The following table gives calculated values for 10 crystals of three elements: the Fermi velocities, obtained with PBE in GPAW 26.7.0. Before these calculations, the structures had been relaxed with LDA. The mean atomic mass is not a result of the calculations. It follows directly from the chemical formula.

```
crystal  structure  mean Fermi velocity (×10⁵ m/s)  mean atomic mass (u)
CdSnN2         R3m                            1.92                  64.8
Co2NiCu         Cm                            2.33                  60.0
ZrNbN2        P3m1                            2.71                  53.0
Cu2NCl          C2                            3.69                  44.1
CdSiP2        P3m1                            3.83                  50.6
CdSiAs2       P3m1                            3.84                  72.6
MnSiSb2       P3m1                            4.13                  81.6
CdSiSb2       P3m1                            4.13                  96.0
CdSiBi2       P3m1                            4.23                 139.6
SiGeSn2        R3m                            4.64                  84.5
```

The Fermi velocity mostly follows the mean atomic mass: crystals with a higher mean atomic mass generally show a higher Fermi velocity. An exception can be seen in CdSnN2 and Cu2NCl. With a mean atomic mass of 64.8 u against 44.1 u, CdSnN2 has the higher mean atomic mass, and still its Fermi velocity is lower: 1.92 ×10⁵ m/s against 3.69 ×10⁵ m/s for Cu2NCl. If we take only the 6 crystals that contain silicon, the mean Fermi velocity is 4.13 ×10⁵ m/s. The crystals outside this group give a mean of 2.66 ×10⁵ m/s.